The values of mean nearest-neighbour distance, formation energy and band gap shown here for 7 crystals that contain aluminium come from WC calculations carried out in SIESTA 5.4.2. The column for mean atomic mass is derived from the formula alone and is not a calculated result.

\begin{tabular}{lrrrrr}
\hline
crystal & structure & mean nearest-neighbour distance (Å) & formation energy (eV/atom) & band gap (eV) & mean atomic mass (u) \\
\hline
Al2GaP2N & P3m1 & 2.17 & -0.523 & 0.000 & 33 \\
Ti3AlSi & Pm-3m & 2.47 & 0.120 & 0.000 & 40 \\
YAlPt & P-62m & 2.76 & -1.141 & 0.000 & 104 \\
Al5GaN6 & P31m & 1.90 & -1.502 & 3.785 & 24 \\
LaZn2AlAs & P4/nmm & 2.67 & -0.453 & 0.000 & 74 \\
AlInTe3 & R-3 & 2.81 & -0.298 & 0.000 & 105 \\
Al5AsP4 & I-4m2 & 2.39 & -0.579 & 1.359 & 33 \\
\hline
\end{tabular}

On the whole, crystals with a higher formation energy have a smaller band gap, though the trend is not strict. One exception is Al5AsP4 against YAlPt: Al5AsP4 has the higher formation energy (-0.579 eV/atom against -1.141 eV/atom), yet its band gap is larger, at 1.359 eV compared with 0.000 eV.